Listed below are the substitution energy, distance to the site's neighbours and change in volume per atom of 15 chlorine-doped crystals. All values are calculated, with r2SCAN+D3(BJ)-ATM as the method and the unnamed code as the program.

\begin{tabular}{lrrrrr}
\hline
crystal & crystal structure & defect & substitution energy (eV) & mean distance to neighbours (Å) & change in volume (\%) \\
\hline
Hf5Te4 & I4/m & Cl-doped, cell of 27 atoms & 0.5 & 2.795 & -1.455 \\
ZrHf2S6 & P-3m1 & Cl-doped, cell of 36 atoms & -0.2 & 2.676 & -0.155 \\
ZrMoS4 & P-6m2 & Cl-doped, −1.6\% biaxial strain in the (0001) plane, cell of 24 atoms & -0.9 & 2.607 & 0.347 \\
Bi2Se3 & R-3m & Cl-doped, cell of 35 atoms & -0.2 & 3.163 & 0.740 \\
PdS & P4\_2/m & Cl-doped, cell of 32 atoms & 0.4 & 2.431 & 0.775 \\
BP & wurtzite & Cl-doped, cell of 72 atoms & 4.9 & 2.247 & 0.915 \\
Zn5Cd2Se2S5 & R3m & Cl-doped, cell of 42 atoms & 1.2 & 2.650 & 1.183 \\
Sb2TeSe2 & R3m & Cl-doped, cell of 35 atoms & -0.2 & 3.108 & 1.216 \\
AlN & wurtzite & Cl-doped, cell of 72 atoms & 8.6 & 2.383 & 2.351 \\
ThO2 & I4/mmm & Cl-doped, −2\% biaxial strain in the (001) plane, cell of 24 atoms & 7.5 & 2.571 & 2.466 \\
PtTeS & P-3m1 & Cl-doped, cell of 24 atoms & -0.4 & 2.641 & 3.172 \\
HfTaC2 & R-3m & Cl-doped, cell of 28 atoms & 2.1 & 2.525 & 3.413 \\
KNbO3 & P4mm & Cl-doped, cell of 40 atoms & 3.0 & 2.457 & 5.489 \\
Cu4O3 & I4\_1/amd & Cl-doped, cell of 28 atoms & 2.6 & 2.150 & 5.790 \\
Mg2ZnCdO4 & P4/mmm & Cl-doped, cell of 32 atoms & 4.5 & 2.437 & 5.918 \\
\hline
\end{tabular}

The highest substitution energy in the table belongs to Cl-doped AlN (8.6 eV), the lowest to Cl-doped ZrMoS4 (−0.9 eV). Where the substitution energy is higher, the distance to the site's neighbours is usually smaller. The comparison of Cl-doped Hf5Te4 with Cl-doped ZrMoS4 runs against this tendency. Although the substitution energy of Cl-doped Hf5Te4 is higher, at 0.5 eV compared with −0.9 eV, its distance to the site's neighbours of 2.795 Å is larger than the 2.607 Å of Cl-doped ZrMoS4. The 5 crystals that contain sulfur have a mean substitution energy of 0.0 eV, compared with 3.3 eV for the others. The defects are neutral, and their energies refer to atoms exchanged with the pure elements.